**Computed Poisson's ratio, density and elastic constant C12 for a set of crystals that contain tellurium**

The table lists the Poisson's ratio, density and elastic constant C12 of 11 crystals that contain tellurium, calculated with PBE in VASP 6.6.1. The column of mean atomic mass derives from composition alone. Volumes from PBE tend to be slightly larger than measured ones. Densities are correspondingly slightly too low.

\begin{tabular}{lrrrrr}
\hline
crystal & structure & mean atomic mass (u) & Poisson's ratio & density (g/cm³) & C12 (GPa) \\
\hline
Hg4Te3Se & P3m1 & 158.0 & 0.34 & 7.41 & 29.93 \\
HgZnTe2 & P-4m2 & 130.3 & 0.31 & 6.55 & 19.42 \\
ZnHg2Te2S & P3m1 & 125.6 & 0.41 & 6.70 & 37.84 \\
MgZnCdTe3 & P3m1 & 97.5 & 0.32 & 4.85 & 26.18 \\
Al2CdTe4 & spinel & 96.7 & 0.33 & 5.34 & 40.73 \\
NiCuTe2 & P-3m1 & 94.4 & 0.35 & 7.94 & 72.67 \\
Mg2BeCd2Te5 & R3m & 92.0 & 0.33 & 4.66 & 26.59 \\
Zn5Te3Se2 & I-4m2 & 86.8 & 0.29 & 5.32 & 21.16 \\
Zn5Te2SeS2 & I-4m2 & 72.5 & 0.29 & 4.94 & 24.60 \\
K8Te3Se & Pm-3m & 64.5 & 0.28 & 2.41 & 8.44 \\
Sc2TeO2 & I4/mmm & 49.9 & 0.30 & 5.02 & 56.74 \\
\hline
\end{tabular}

No crystal in the table exceeds the elastic constant C12 of NiCuTe2, which is 72.67 GPa. None falls below that of K8Te3Se, which is 8.44 GPa. A higher elastic constant C12 generally goes with a higher Poisson's ratio. Compare Sc2TeO2 and Mg2BeCd2Te5. The elastic constant C12 is higher for Sc2TeO2 (56.74 GPa) than for Mg2BeCd2Te5 (26.59 GPa), while the Poisson's ratio is lower for Sc2TeO2 (0.30) than for Mg2BeCd2Te5 (0.33). Crystals that contain selenium, 4 in number, show a mean elastic constant C12 of 21.03 GPa, while the others show 40.02 GPa.